Computed band gaps of crystals that contain hydrogen

I ran HSEsol calculations in VASP for 7 crystals that contain hydrogen, and the table gives the resulting band gaps. The geometries used here come from an earlier relaxation with rVV10. Note that the mean atomic mass column comes from the chemical formula, not from the calculations.

| crystal | mean atomic mass (u) | band gap (eV) |
|---|---|---|
| H3CCl (P2_1/c) | 10.10 | 6.76 |
| H3CBr (P2_1/c) | 18.99 | 5.54 |
| H3CI (P2_1/c) | 28.39 | 4.33 |
| BaAlSiH (P3m1) | 48.35 | 1.09 |
| SrAlSiH (P3m1) | 35.92 | 1.07 |
| CaAlSiH (P3m1) | 24.04 | 0.83 |
| AlSiPbH (P3m1) | 65.82 | 0.00 |

AlSiPbH shows the smallest band gap (0.00 eV), and H3CCl the largest (6.76 eV). There is a general tendency for the mean atomic mass to be lower in crystals whose band gap is larger, with some departures. An exception is BaAlSiH: its band gap (1.09 eV) is larger than that of CaAlSiH (0.83 eV), yet its mean atomic mass (48.35 u) is higher than that of CaAlSiH (24.04 u). The band gap rises at every step of the series CaAlSiH 0.83 eV, SrAlSiH 1.07 eV, BaAlSiH 1.09 eV, in which one element descends its group.